Table 1 gives calculated values of band gap and mean nearest-neighbour distance for 10 crystals of the ReO3 type. The calculations used HSE06 and were run in the unnamed plane-wave code. The column of mean atomic masses is derived from the formulas, not from the calculations.

```
crystal  band gap (eV)  mean nearest-neighbour distance (Å)  mean atomic mass (u)
Cu3N             0.972                                1.908                 51.16
Au3N             1.238                                2.140                151.23
Ag3P             1.982                                2.406                 88.65
Na3P             0.920                                2.739                 24.99
Cu3As            1.716                                2.297                 66.39
ReO3             0.000                                1.864                 58.55
Li3N             1.723                                1.922                  8.71
Cu3P             1.442                                2.203                 55.40
Na3N             0.000                                2.350                 20.74
WO3              1.735                                1.891                 57.96
```

No systematic trend links the mean atomic mass to the mean nearest-neighbour distance in this set. Of the crystals listed, Na3P has the largest mean nearest-neighbour distance, at 2.739 Å. The smallest mean nearest-neighbour distance belongs to ReO3, at 1.864 Å.